Here are 8 films with (110) faces with their electron affinity, ionisation energy and band gap, calculated with optB88-vdW using CP2K. All structures had been relaxed beforehand with PBE.

```json
[
  {"crystal": "In2Ge2O7(110)", "crystal structure": "C2/m", "film": "10.6 Å", "electron affinity (eV)": 6.276, "ionisation energy (eV)": 7.7, "band gap (eV)": 1.45},
  {"crystal": "GaAs(110)", "crystal structure": "zinc blende", "film": "22.4 Å", "electron affinity (eV)": 4.588, "ionisation energy (eV)": 5.0, "band gap (eV)": 0.42},
  {"crystal": "GeSn(110)", "crystal structure": "zinc blende", "film": "11.0 Å, H-capped", "electron affinity (eV)": 4.373, "ionisation energy (eV)": 4.7, "band gap (eV)": 0.33},
  {"crystal": "NaS2(110)", "crystal structure": "I-42d", "film": "6.9 Å", "electron affinity (eV)": 3.371, "ionisation energy (eV)": 5.3, "band gap (eV)": 1.93},
  {"crystal": "SiC(110)", "crystal structure": "zinc blende", "film": "9.3 Å, H-capped", "electron affinity (eV)": 3.073, "ionisation energy (eV)": 5.4, "band gap (eV)": 2.28},
  {"crystal": "Li3Sb(110)", "crystal structure": "Fm-3m", "film": "9.3 Å", "electron affinity (eV)": 3.038, "ionisation energy (eV)": 4.0, "band gap (eV)": 0.95},
  {"crystal": "K3GaP2(110)", "crystal structure": "C2/c", "film": "14.6 Å", "electron affinity (eV)": 2.558, "ionisation energy (eV)": 3.6, "band gap (eV)": 1.00},
  {"crystal": "BaSrO2(110)", "crystal structure": "P4/mmm", "film": "5.4 Å", "electron affinity (eV)": 1.590, "ionisation energy (eV)": 3.2, "band gap (eV)": 1.57}
]
```

Where the electron affinity is larger, the ionisation energy tends to be higher too. GaAs(110) doesn't follow this. Its electron affinity is larger than that of SiC(110) (4.588 eV against 3.073 eV), yet its ionisation energy, 5.0 eV, is lower than the 5.4 eV of SiC(110). Looking at electron affinity, In2Ge2O7(110) comes out highest at 6.276 eV and BaSrO2(110) lowest at 1.590 eV.